Density of states near the Fermi level and Fermi velocity for a set of crystals that contain nitrogen

We calculated the density of states near the Fermi level and Fermi velocity for 8 crystals that contain nitrogen and collected the results in the table below. The method was optB88-vdW, and the program was Quantum ESPRESSO. Before these calculations, the crystal structures had been relaxed with PBE.

| crystal | structure | DOS within 0.2 eV of the Fermi level (states/eV per atom) | mean Fermi velocity (×10⁵ m/s) |
|---|---|---|---|
| MoN | NiAs type | 0.853 | 3.47 |
| TaN | NiAs type | 0.168 | 4.04 |
| NbN | NiAs type | 0.202 | 4.47 |
| ZrMoN2 | R-3m | 0.558 | 4.60 |
| ZrHfCN | P3m1 | 0.317 | 5.08 |
| TiMoN2 | R-3m | 0.564 | 5.16 |
| TiN | rock salt | 0.432 | 6.89 |
| Hf2CN | P4/mmm | 0.224 | 8.86 |

Of all the crystals, Hf2CN had the highest Fermi velocity (8.86 ×10⁵ m/s), while MoN had the lowest (3.47 ×10⁵ m/s). We looked for a trend between the density of states near the Fermi level and the Fermi velocity and did not find one in this table.